Below you will find 14 crystals of four elements with their longitudinal speed of sound and Debye temperature, all of them computed with PET-OMat-S in UPET 0.3.1.

```
crystal      structure  longitudinal speed of sound (km/s)  elastic Debye temperature (K)
TaVCN           Pmn2_1                                 7.3                          652.4
TiTaNbCo9         P4mm                                 5.9                          478.5
HfFeCo3Ni3        P4mm                                 5.2                          405.1
TiNbSiGe            Cm                                 5.7                          395.3
MnFe3Co2Pd2       P4mm                                 5.3                          392.6
AlGaBAs3          P3m1                                 5.5                          384.5
Be4CdSe4S         Imm2                                 5.3                          379.4
ScVPb2O6        P4/mmm                                 5.2                          365.9
Ba2VBiO6          I4/m                                 5.2                          338.8
GaInAsN             Cm                                 4.7                          314.7
ZnSnSeS         P4/mmm                                 4.1                          267.1
Co2CuAuSn2       P-3m1                                 3.9                          203.6
Mg2Cd3TeSe4         Cm                                 3.7                          195.1
ZnHgTeSe          Pmm2                                 3.2                          176.7
```

There is a general tendency for the longitudinal speed of sound and the Debye temperature to rise together, though not in every case. AlGaBAs3 and HfFeCo3Ni3 go against this. The longitudinal speed of sound of AlGaBAs3 is higher (5.5 km/s against 5.2 km/s), but its Debye temperature is lower than that of HfFeCo3Ni3 (384.5 K against 405.1 K).

If you separate the 4 crystals that contain selenium from the others, the mean Debye temperature comes to 254.6 K for them and 393.1 K for the rest. The Debye temperature ranges from 176.7 K for ZnHgTeSe to 652.4 K for TaVCN.